All elastic constant C11, Young's modulus, bulk modulus and elastic constant C33 values in the following table come from PBEsol calculations in VASP 6.6.1. The table covers 11 crystals that contain mercury.

```
crystal	C11 (GPa)	Young's modulus (GPa)	bulk modulus (GPa)	C33 (GPa)
CdHgO2 (R-3m)	99	36	89.69	276.2
Be3HgSeS3 (P3m1)	125	106	78.20	195.7
Zn3HgSeS3 (R3m)	113	70	69.97	119.4
ZnHg3Se2S2 (P3m1)	73	44	56.21	103.0
Zn3HgTe2Se2 (P3m1)	76	53	51.58	102.1
MgHgTe2 (P4/mmm)	89	61	54.98	94.9
Hg6TeS5 (P31m)	76	41	55.57	89.0
ZnHgSe2 (P-4m2)	87	53	57.37	75.2
MgHg2S3 (I-4m2)	89	45	59.03	66.6
Mg2Cd2HgTe5 (R3m)	61	35	39.37	61.9
Al2HgS4 (I-4)	59	57	40.87	59.7
```

Crystals with a higher elastic constant C11 mostly have a higher bulk modulus as well. Compare MgHgTe2 with ZnHg3Se2S2: with elastic constant C11 values of 89 GPa and 73 GPa, the elastic constant C11 of MgHgTe2 is higher. Its bulk modulus, however, is lower, at 54.98 GPa against 56.21 GPa.

The highest bulk modulus in the table belongs to CdHgO2 (89.69 GPa), the lowest to Mg2Cd2HgTe5 (39.37 GPa). Averaged over the 4 crystals that contain tellurium, the bulk modulus is 50.38 GPa, against 64.48 GPa for the rest.